# A table of cadmium vacancies with their maximum shift of a host atom and outward shift of the neighbours

In the table, 12 cadmium vacancies appear with their maximum shift of a host atom and outward shift of the neighbours. Each value was calculated with PBEsol in VASP.

\begin{tabular}{lrrrr}
\hline
crystal & crystal structure & defect & max. shift of a host atom (Å) & mean outward shift of neighbours (Å) \\
\hline
CdSnAs2 & I-42d & Cd vacancy, cell of 31 atoms & 0.387 & -0.37 \\
CdGeAs2 & I-42d & Cd vacancy, cell of 31 atoms & 0.385 & -0.36 \\
Cd2SeS & P-4m2 & Cd vacancy (next to 4 Se), cell of 23 atoms & 0.270 & -0.26 \\
Zn2CdHgS4 & R3m & Cd vacancy, cell of 31 atoms & 0.215 & -0.18 \\
Cd2HgSe3 & P3m1 & Cd vacancy (site 2 of 2), cell of 23 atoms & 0.234 & -0.19 \\
ZnCdO2 & P-4m2 & Cd vacancy, −2.4\% biaxial strain in the (001) plane, cell of 31 atoms & 0.292 & 0.06 \\
SrCd2As2 & P-3m1 & Cd vacancy, +1.2\% biaxial strain in the (0001) plane, cell of 29 atoms & 0.154 & 0.02 \\
CdTe & I-4m2 & Cd vacancy, +0.75\% biaxial strain in the (001) plane, cell of 31 atoms & 0.287 & -0.29 \\
Al2CdS4 & spinel & Cd vacancy, cell of 27 atoms & 0.066 & -0.04 \\
CdS & I4/mmm & Cd vacancy, +3\% biaxial strain in the (001) plane, cell of 31 atoms & 0.189 & 0.16 \\
Cd2SnO4 & Imma & Cd vacancy (6-fold site), cell of 27 atoms & 0.146 & 0.10 \\
Li2CdAu & Heusler & Cd vacancy, cell of 31 atoms & 0.198 & -0.20 \\
\hline
\end{tabular}

- The table showed a tendency for the maximum shift of a host atom to be smaller in crystals whose outward shift of the neighbours was larger.
- This did not hold for the Cd vacancy in ZnCdO2 and the Cd vacancy in Li2CdAu. Although the outward shift of the neighbours was larger for the Cd vacancy in ZnCdO2 (0.06 Å) than for the Cd vacancy in Li2CdAu (-0.20 Å), the maximum shift of a host atom of the Cd vacancy in ZnCdO2 (0.292 Å) was larger than that of the Cd vacancy in Li2CdAu (0.198 Å).
- The outward shift of the neighbours was largest for the Cd vacancy in CdS and smallest for the Cd vacancy in CdSnAs2, with values of 0.16 Å and -0.37 Å.